## Computed substitution energy, density of states near the Fermi level and change in volume per atom of platinum-doped crystals

The substitution energy, density of states near the Fermi level and change in volume per atom of 12 platinum-doped crystals were determined by r2SCAN calculations in the unnamed plane-wave code and are presented below.

```json
[
  {"crystal": "AuSn", "crystal structure": "NiAs type", "defect": "Pt-doped, cell of 32 atoms", "substitution energy (eV)": -0.9, "DOS within 0.4 eV of the Fermi level (states/eV per atom)": 0.32, "change in volume (%)": -0.8},
  {"crystal": "In3Pd2", "crystal structure": "P-3m1", "defect": "Pt-doped, cell of 30 atoms", "substitution energy (eV)": -0.1, "DOS within 0.4 eV of the Fermi level (states/eV per atom)": 0.26, "change in volume (%)": 0.0},
  {"crystal": "Os", "crystal structure": "hcp", "defect": "Pt-doped, cell of 36 atoms", "substitution energy (eV)": 0.4, "DOS within 0.4 eV of the Fermi level (states/eV per atom)": 0.56, "change in volume (%)": 0.2},
  {"crystal": "Al4RhRu3", "crystal structure": "Im-3m", "defect": "Pt-doped, cell of 32 atoms", "substitution energy (eV)": -0.4, "DOS within 0.4 eV of the Fermi level (states/eV per atom)": 0.60, "change in volume (%)": 0.3},
  {"crystal": "Rh3Si2", "crystal structure": "P-3m1", "defect": "Pt-doped, cell of 30 atoms", "substitution energy (eV)": 0.2, "DOS within 0.4 eV of the Fermi level (states/eV per atom)": 0.21, "change in volume (%)": 0.6},
  {"crystal": "AlRu", "crystal structure": "CsCl type", "defect": "Pt-doped, cell of 32 atoms", "substitution energy (eV)": 2.0, "DOS within 0.4 eV of the Fermi level (states/eV per atom)": 0.75, "change in volume (%)": 0.8},
  {"crystal": "InNi3", "crystal structure": "Cu3Au type", "defect": "Pt-doped, cell of 32 atoms", "substitution energy (eV)": -0.6, "DOS within 0.4 eV of the Fermi level (states/eV per atom)": 0.73, "change in volume (%)": 1.4},
  {"crystal": "V3Co", "crystal structure": "Pm-3n", "defect": "Pt-doped, cell of 32 atoms", "substitution energy (eV)": -1.2, "DOS within 0.4 eV of the Fermi level (states/eV per atom)": 1.00, "change in volume (%)": 1.5},
  {"crystal": "In2Ni3Se2", "crystal structure": "R-3m", "defect": "Pt-doped, cell of 28 atoms", "substitution energy (eV)": -0.3, "DOS within 0.4 eV of the Fermi level (states/eV per atom)": 0.48, "change in volume (%)": 1.5},
  {"crystal": "LaNi2", "crystal structure": "cubic Laves", "defect": "Pt-doped, cell of 24 atoms", "substitution energy (eV)": -1.5, "DOS within 0.4 eV of the Fermi level (states/eV per atom)": 0.63, "change in volume (%)": 1.6},
  {"crystal": "Ti5Ni4P4", "crystal structure": "I4/m", "defect": "Pt-doped, cell of 26 atoms", "substitution energy (eV)": 0.3, "DOS within 0.4 eV of the Fermi level (states/eV per atom)": 0.64, "change in volume (%)": 2.0},
  {"crystal": "TiCo2", "crystal structure": "cubic Laves", "defect": "Pt-doped, cell of 24 atoms", "substitution energy (eV)": -0.7, "DOS within 0.4 eV of the Fermi level (states/eV per atom)": 1.33, "change in volume (%)": 2.4}
]
```

In general, the change in volume per atom is larger where the density of states near the Fermi level is higher, although the relation is not strict. This tendency is not without exceptions. Although Pt-doped AlRu has the higher density of states near the Fermi level (0.75 states/eV per atom against 0.63 states/eV per atom for Pt-doped LaNi2), its change in volume per atom of 0.8 % is smaller than that of Pt-doped LaNi2, 1.6 %. The largest change in volume per atom in the table, 2.4 %, belongs to Pt-doped TiCo2, and the smallest, −0.8 %, to Pt-doped AuSn. Only neutral defects are treated, and the energies are referenced to the pure elements as the source and sink of exchanged atoms.